Point defects in crystals that contain gallium compared by distance to the site's neighbours and substitution energy

Here we give calculated distance to the site's neighbours and substitution energy for 14 point defects in crystals that contain gallium. All values come from PET-MAD-S 1.6 runs in UPET.

```json
[
  {"crystal": "Al2Ga2PN3", "crystal structure": "P3m1", "defect": "S-doped, cell of 32 atoms", "mean distance to neighbours (Å)": 2.2986, "substitution energy (eV)": -1.0},
  {"crystal": "Ga6Sb3As2P", "crystal structure": "Cm", "defect": "Te-doped, cell of 24 atoms", "mean distance to neighbours (Å)": 2.7275, "substitution energy (eV)": -0.1},
  {"crystal": "AlGa2As3", "crystal structure": "Imm2", "defect": "Te-doped, +0.75% biaxial strain in the (001) plane, cell of 30 atoms", "mean distance to neighbours (Å)": 2.6954, "substitution energy (eV)": 0.3},
  {"crystal": "GaInSbAs", "crystal structure": "R3m", "defect": "Be-doped, cell of 28 atoms", "mean distance to neighbours (Å)": 2.4209, "substitution energy (eV)": 0.6},
  {"crystal": "AlGaAsN", "crystal structure": "R3m", "defect": "In-doped, cell of 28 atoms", "mean distance to neighbours (Å)": 2.3620, "substitution energy (eV)": 0.7},
  {"crystal": "GaInAs2", "crystal structure": "P-4m2", "defect": "Ge-doped, cell of 32 atoms", "mean distance to neighbours (Å)": 2.4800, "substitution energy (eV)": 0.7},
  {"crystal": "Ti3Ga", "crystal structure": "P6_3/mmc", "defect": "In-doped, cell of 24 atoms", "mean distance to neighbours (Å)": 2.8921, "substitution energy (eV)": 0.8},
  {"crystal": "Zr2Ga", "crystal structure": "I4/mcm", "defect": "Zn-doped, cell of 24 atoms", "mean distance to neighbours (Å)": 2.8445, "substitution energy (eV)": 0.9},
  {"crystal": "AlGa2SbAs2", "crystal structure": "P3m1", "defect": "Sn-doped, cell of 24 atoms", "mean distance to neighbours (Å)": 2.6888, "substitution energy (eV)": 1.2},
  {"crystal": "Ga5Pd", "crystal structure": "I4/mcm", "defect": "Pb-doped, cell of 24 atoms", "mean distance to neighbours (Å)": 2.7250, "substitution energy (eV)": 1.3},
  {"crystal": "ThGa2", "crystal structure": "P6/mmm", "defect": "Pb-doped, −0.75% biaxial strain in the (0001) plane, cell of 24 atoms", "mean distance to neighbours (Å)": 2.5740, "substitution energy (eV)": 1.5},
  {"crystal": "AlGa3SbAsP2", "crystal structure": "Aem2", "defect": "Hg-doped, cell of 32 atoms", "mean distance to neighbours (Å)": 2.5474, "substitution energy (eV)": 1.6},
  {"crystal": "Al2GaP3", "crystal structure": "C222", "defect": "Sn-doped, cell of 24 atoms", "mean distance to neighbours (Å)": 2.5005, "substitution energy (eV)": 1.6},
  {"crystal": "AlGa3PN3", "crystal structure": "P3m1", "defect": "Cd-doped, cell of 32 atoms", "mean distance to neighbours (Å)": 2.1959, "substitution energy (eV)": 1.6}
]
```

Comparing substitution energy with distance to the site's neighbours across the table reveals no clear pattern. For the defect energies, atoms are exchanged with the pure elements, and every defect is neutral.